# Table of electron affinity, ionisation energy, mean nearest-neighbour distance and minimum direct gap for films that contain cadmium

The table below lists the electron affinity, ionisation energy, mean nearest-neighbour distance and minimum direct gap of 10 films that contain cadmium, all calculated with PBE+D3(BJ) in SIESTA.

```
crystal            crystal structure                    film  electron affinity (eV)  ionisation energy (eV)  mean nearest-neighbour distance (Å)  minimum direct gap (eV)
ZnCdO2(11-20)                    R3m                  10.1 Å                     4.7                    5.53                                 2.00                      0.8
CdHgS2(11-20)                   P3m1                   8.4 Å                     4.4                    6.02                                 2.52                      1.6
CdS(10-10)                  wurtzite                  10.7 Å                     4.4                    6.04                                 2.50                      1.6
CdSe(11-20)                 wurtzite                   8.6 Å                     4.2                    5.94                                 2.64                      1.7
Cd2SeS(11-20)                   P3m1                   8.6 Å                     4.2                    6.06                                 2.55                      1.9
MgCdSeS(11-20)                  P3m1                  12.5 Å                     3.9                    6.19                                 2.49                      2.3
HgCdTe2(11-20)                   R3m                   9.2 Å                     3.8                    5.04                                 2.80                      1.2
CdZnS2(11-20)                    R3m                   4.0 Å                     3.5                    6.16                                 2.35                      2.6
Zn2Cd2TeS3(11-20)                  –  8 Å, Te at the surface                     3.4                    5.76                                 2.41                      2.4
ZnCdTe2(11-20)                   R3m                   6.8 Å                     3.4                    5.12                                 2.69                      1.8
```

Of the crystals listed, 3 contain tellurium. Their mean electron affinity is 3.5 eV, while the mean for all others is 4.2 eV. In general, the minimum direct gap is smaller where the electron affinity is larger, with some exceptions. The comparison of CdSe(11-20) with HgCdTe2(11-20) runs against this pattern. Although CdSe(11-20) has a larger electron affinity (4.2 eV versus 3.8 eV), its minimum direct gap of 1.7 eV is larger than that of HgCdTe2(11-20) (1.2 eV).